## Table of outward shift of the neighbours, defect formation energy and maximum shift of a host atom for point defects in crystals that contain aluminium

This table collects our PBEsol results for the outward shift of the neighbours, defect formation energy and maximum shift of a host atom of 9 point defects in crystals that contain aluminium. We run all calculations in GPAW.

```
crystal     crystal structure                                                                                      defect  mean outward shift of neighbours (Å)  defect formation energy (eV)  max. shift of a host atom (Å)
AlIr                CsCl type                                                                Ir vacancy, cell of 31 atoms                                 -0.12                         -0.58                          0.122
Al2Ru                  I4/mmm                Ru-on-Al antisite, −0.5% biaxial strain in the (001) plane, cell of 27 atoms                                 -0.01                          0.71                          0.288
Ti2TaAl5               P4/mmm                                        Al vacancy (next to 8 Al and 4 Ti), cell of 31 atoms                                 -0.02                          2.13                          0.046
Al2Ga2PdGe                R3m                                                         Ge-on-Pd antisite, cell of 24 atoms                                  0.12                          2.30                          0.167
TaNb2Al9                 Immm                                                                Nb vacancy, cell of 35 atoms                                 -0.03                          2.51                          0.132
Al2GaAs3                   Cm                                                  As vacancy (site 1 of 6), cell of 35 atoms                                 -0.28                          3.68                          0.489
AlP                     I-4m2                         Al vacancy, −2% biaxial strain in the (001) plane, cell of 31 atoms                                 -0.26                          4.91                          0.336
Al4C3                    R-3m  C-on-Al antisite (4-fold site), −1.5% biaxial strain in the (0001) plane, cell of 28 atoms                                  0.01                          5.23                          0.538
Al2B3N5                    C2                                                   N vacancy (site 1 of 3), cell of 29 atoms                                  0.05                          5.27                          0.415
```

The outward shift of the neighbours is largest for the Ge-on-Pd antisite in Al2Ga2PdGe, at 0.12 Å, and smallest for the As vacancy in Al2GaAs3, at -0.28 Å. Sorting by outward shift of the neighbours leaves the defect formation energy without a clear pattern. Each defect is neutral, and its energy counts atoms exchanged with the pure elements.